We ran SCAN calculations in VASP 6.6.1 for 8 point defects in crystals that contain oxygen. The table shows the resulting gap between filled and empty levels and maximum atomic spin moment. The structures were relaxed beforehand with PBEsol.

| crystal | crystal structure | defect | gap between filled and empty levels (eV) | max. spin moment of an atom (μB) |
|---|---|---|---|---|
| NaSbO3 | R-3 | Na vacancy, cell of 39 atoms | 0.000 | 0.10 |
| MgAlInO4 | Imma | Zn-doped, cell of 28 atoms | 0.000 | 0.13 |
| MgZnO2 | R-3m | Zn vacancy, cell of 27 atoms | 0.000 | 0.15 |
| Li2WO4 | spinel | Ta-doped, cell of 28 atoms | 0.000 | 0.16 |
| Y2ScAlO6 | P-6m2 | H interstitial, cell of 31 atoms | 1.145 | 0.28 |
| YScNb2O8 | P2 | Y-on-Nb antisite (6-fold site), cell of 24 atoms | 0.043 | 0.30 |
| ZnBe3O4 | I-42m | Zn vacancy, +0.5% biaxial strain in the (001) plane, cell of 31 atoms | 0.875 | 0.43 |
| Al3GaO6 | R3 | Mo-doped, cell of 40 atoms | 2.308 | 2.54 |

The maximum atomic spin moment and the gap between filled and empty levels mostly go together: a larger maximum atomic spin moment usually means a larger gap between filled and empty levels. Compare the Y-on-Nb antisite in YScNb2O8 and the H interstitial in Y2ScAlO6. The Y-on-Nb antisite in YScNb2O8 has a larger maximum atomic spin moment (0.30 μB, against 0.28 μB for the H interstitial in Y2ScAlO6), but a smaller gap between filled and empty levels (0.043 eV, against 1.145 eV). Of the crystals, 3 contain aluminium. Their mean gap between filled and empty levels is 1.151 eV, against 0.184 eV for the others.